# Table of band gap and net spin moment per atom for films with (001) faces

This table gives the band gap and net spin moment per atom of 7 films with (001) faces, as obtained from HSE06 calculations carried out in VASP. Before these calculations, the structures were relaxed with a different method, PBEsol.

| crystal | crystal structure | film | band gap (eV) | net moment per atom (μB) |
|---|---|---|---|---|
| GdY2P3(001) | – | 8 Å, Y at the surface | 0.0 | 1.156 |
| RbFeS2(001) | C2/c | 4.8 Å | 0.7 | 0.750 |
| NiWO4(001) | P2/c | 4.9 Å | 3.8 | 0.333 |
| GdYS2(001) | – | 11 Å, Gd at the surface | 0.0 | 1.784 |
| SrNiO2(001) | Cmcm | 7.4 Å | 2.6 | 0.250 |
| MnWO4(001) | P2/c | 5.0 Å | 4.1 | 0.833 |
| La2GdP3(001) | – | 8 Å, La at the surface | 0.0 | 1.155 |

In most cases, a larger band gap goes together with a smaller net spin moment per atom. A comparison of MnWO4(001) with SrNiO2(001) runs against this tendency: MnWO4(001) has a larger band gap (4.1 eV against 2.6 eV), and yet its net spin moment per atom, 0.833 μB, is larger than the 0.250 μB of SrNiO2(001). The mean band gap is 3.5 eV for the 3 crystals that contain oxygen and 0.2 eV for all other entries.